Calculated energy above the bulk and layer spacing of sheets that contain tellurium

We look at 13 sheets that contain tellurium. The table gives their energy above the bulk and layer spacing. The values were calculated in GPAW with PBE+D3(BJ).

| crystal | form | energy above the bulk (J/m²) | layer spacing (Å) |
|---|---|---|---|
| Pt2TeS | 3 layers | 1.0 | 6.4208 |
| WTeS | 4 layers | 0.9 | 6.4472 |
| TaWTe4 | 2 layers | 0.7 | 6.7334 |
| VTe2 | 2 layers | 0.7 | 6.4858 |
| TaTeS | 2 layers | 0.7 | 6.3927 |
| As2TeC2 | 2 layers | 0.7 | 9.1599 |
| BeSiTeC | 2 layers | 0.6 | 6.2650 |
| ZrTe2 | 2 layers | 0.6 | 6.5855 |
| NbAlTe4 | 2 layers | 0.5 | 6.5054 |
| GeSnBi4Te8 | 2 layers | 0.5 | 13.8969 |
| InSbTe3 | 3 layers | 0.5 | 9.7971 |
| B2TeS2 | 2 layers | 0.5 | 9.5692 |
| InSb3Te3Se3 | 2 layers | 0.4 | 9.6434 |

GeSnBi4Te8 has the largest layer spacing in the table, 13.8969 Å. The smallest layer spacing belongs to BeSiTeC, with 6.2650 Å. The energy above the bulk and the layer spacing mostly move in opposite ways. A crystal with a higher energy above the bulk usually has a smaller layer spacing. The trend fails for WTeS and BeSiTeC. Their energy above the bulk values are 0.9 J/m² and 0.6 J/m². Their layer spacing values are 6.4472 Å and 6.2650 Å. The layer spacing of WTeS is larger, although its energy above the bulk is higher.